The table below gives maximum atomic spin moment and gap between filled and empty levels for 12 point defects in crystals that contain aluminium, all calculated with HSE06 using VASP. Structure relaxation was done earlier with r2SCAN, and I kept those structures here.

```
crystal     crystal structure                                      defect  max. spin moment of an atom (μB)  gap between filled and empty levels (eV)
Al5Ga3AsP7                R3m           Ga interstitial, cell of 49 atoms                             0.056                                      0.00
Sc2AlInN4               I-4m2                  Cd-doped, cell of 32 atoms                             0.092                                      0.00
Al2In2As3P               Fmm2                                      10% Hg                             0.106                                      0.02
ScAlN2                   R-3m                  Hg-doped, cell of 32 atoms                             0.121                                      0.00
GaAlAs2                  P3m1                  Sn-doped, cell of 36 atoms                             0.126                                      0.00
AlAs                 wurtzite                                    5.56% Ge                             0.140                                      0.00
AlCuO2               P6_3/mmc                  Zn-doped, cell of 32 atoms                             0.197                                      0.41
AlIn3P4                 P-43m            P interstitial, cell of 33 atoms                             0.247                                      0.89
CaTaAlO5                 C2/c                  Ge-doped, cell of 32 atoms                             0.252                                      0.00
Al4AsP3                  Amm2                  Sn-doped, cell of 48 atoms                             0.316                                      0.69
ZnAl2O4                spinel                  Ag-doped, cell of 56 atoms                             0.501                                      0.96
HfTiAl4O10               Amm2  Al vacancy (site 1 of 2), cell of 47 atoms                             0.681                                      1.83
```

As a rule, the larger the maximum atomic spin moment, the larger the gap between filled and empty levels, although the trend is not strict. One case against the trend: for Ge-doped CaTaAlO5 the maximum atomic spin moment is 0.252 μB and the gap between filled and empty levels is 0.00 eV, for Al2In2As3P with 10% Hg the maximum atomic spin moment is 0.106 μB and the gap between filled and empty levels is 0.02 eV. The larger maximum atomic spin moment here comes with the smaller gap between filled and empty levels. For the crystals that contain oxygen, 4 in all, the maximum atomic spin moment averages 0.408 μB. For the remaining ones it averages 0.150 μB.